For 8 crystals of space group C2/m that contain oxygen, we calculated the band gaps with PBE, using CP2K, and collect the results here. All crystal structures used here come from an earlier relaxation with r2SCAN. The mean atomic mass column is taken from the formulas rather than computed.

| crystal | band gap (eV) | mean atomic mass (u) |
|---|---|---|
| TaFePb2O6 | 0.54 | 75 |
| SiGeSn2O8 | 1.61 | 39 |
| Li3Al2GaO6 | 5.29 | 20 |
| HfO2 | 4.92 | 70 |
| TiSiO4 | 2.52 | 23 |
| Sc2O3 | 3.74 | 28 |
| Hf5N5O2 | 0.00 | 83 |
| ZrSi2GeO8 | 3.07 | 29 |

The largest band gap in the table belongs to Li3Al2GaO6 (5.29 eV), the smallest to Hf5N5O2 (0.00 eV). Across the table, band gap and mean atomic mass mostly move in opposite directions, a larger band gap usually meaning a lower mean atomic mass. Despite a band gap of 4.92 eV, larger than the 2.52 eV of TiSiO4, HfO2 has a mean atomic mass of 70 u, which is higher than the 23 u of TiSiO4.